# Density, linear thermal expansion coefficient at 300 K, transverse speed of sound and longitudinal speed of sound of crystals that contain osmium

We calculated the density, linear thermal expansion coefficient at 300 K, transverse speed of sound and longitudinal speed of sound of 7 crystals that contain osmium with PET-OMAD-S. The calculations used UPET. The table gives the results.

| crystal | structure | density (g/cm³) | linear thermal expansion at 300 K (×10⁻⁶/K) | transverse speed of sound (km/s) | longitudinal speed of sound (km/s) |
|---|---|---|---|---|---|
| Al4RuOs | Cmmm | 8.0 | 8.44 | 3.719 | 6.3 |
| Al2CoOs | P4/mmm | 10.1 | 8.14 | 3.432 | 6.0 |
| OsSi | CsCl type | 14.3 | 8.12 | 3.066 | 5.7 |
| OsAsS | P2_1/c | 10.2 | 5.73 | 3.304 | 5.6 |
| Al4NiOs3 | Im-3m | 11.7 | 7.78 | 3.067 | 5.6 |
| OsAs2 | Pnnm | 11.1 | 7.57 | 3.098 | 5.2 |
| LuOs2Si2 | I4/mmm | 12.6 | 8.03 | 2.331 | 4.6 |

- In most cases, a larger linear thermal expansion coefficient at 300 K goes with a higher longitudinal speed of sound.
- LuOs2Si2 and OsAsS go against this trend. The linear thermal expansion coefficient at 300 K of LuOs2Si2 is larger (8.03 ×10⁻⁶/K against 5.73 ×10⁻⁶/K). Yet its longitudinal speed of sound is lower: 4.6 km/s against 5.6 km/s.
- The linear thermal expansion coefficient at 300 K ranges from 5.73 ×10⁻⁶/K for OsAsS to 8.44 ×10⁻⁶/K for Al4RuOs.
- The mean linear thermal expansion coefficient at 300 K is 8.12 ×10⁻⁶/K among the 3 crystals that contain aluminium and 7.36 ×10⁻⁶/K among the remaining ones.